**Computed mean nearest-neighbour distance and density of crystals of space group P4_2/mmc that contain fluorine**

The table lists the mean nearest-neighbour distance and density of 6 crystals of space group P4_2/mmc that contain fluorine, calculated with PBEsol in VASP. Unlike the other columns, the mean atomic mass follows directly from the formula.

| crystal | mean nearest-neighbour distance (Å) | density (g/cm³) | mean atomic mass (u) |
|---|---|---|---|
| SbS2F | 2.39 | 3.07 | 51 |
| SbSe2F | 2.51 | 3.87 | 75 |
| CsRbNaScF6 | 2.26 | 4.06 | 40 |
| SbO2F | 1.94 | 4.83 | 43 |
| ZrF | 2.19 | 5.77 | 55 |
| TaO2F | 1.95 | 6.41 | 58 |

Of all entries, SbSe2F reaches the largest mean nearest-neighbour distance (2.51 Å), while SbO2F stays at the smallest (1.94 Å). A higher density tends to go with a smaller mean nearest-neighbour distance. SbSe2F and SbS2F go against this tendency: SbSe2F has the higher density (3.87 g/cm³ against 3.07 g/cm³), yet its mean nearest-neighbour distance is larger (2.51 Å against 2.39 Å). The series SbO2F 1.94 Å, SbS2F 2.39 Å, SbSe2F 2.51 Å replaces one element by the next heavier member of its group, and the mean nearest-neighbour distance increases each time.